### Overview of the calculated bulk modulus and Young's modulus of crystals with the cubic perovskite structure that contain fluorine

The bulk modulus and Young's modulus of 7 crystals with the cubic perovskite structure that contain fluorine are listed in the table below. All values were calculated with PBE in GPAW 26.7.0.

```
crystal	bulk modulus (GPa)	Young's modulus (GPa)
RbHgF3	50	41
CsPbF3	39	42
CsHgF3	49	45
KCdF3	55	55
RbCdF3	54	58
CsCdF3	54	63
KMnF3	63	69
```

The bulk modulus is highest for KMnF3 (63 GPa) and lowest for CsPbF3 (39 GPa). Crystals with a higher bulk modulus tend to have a higher Young's modulus as well. The tendency does not hold for KCdF3 and CsCdF3. With a bulk modulus of 55 GPa, KCdF3 exceeds CsCdF3 (54 GPa), but its Young's modulus, 55 GPa, is lower than that of CsCdF3, 63 GPa. A mean bulk modulus of 47 GPa is obtained for the 3 crystals that contain caesium, and one of 56 GPa for the rest.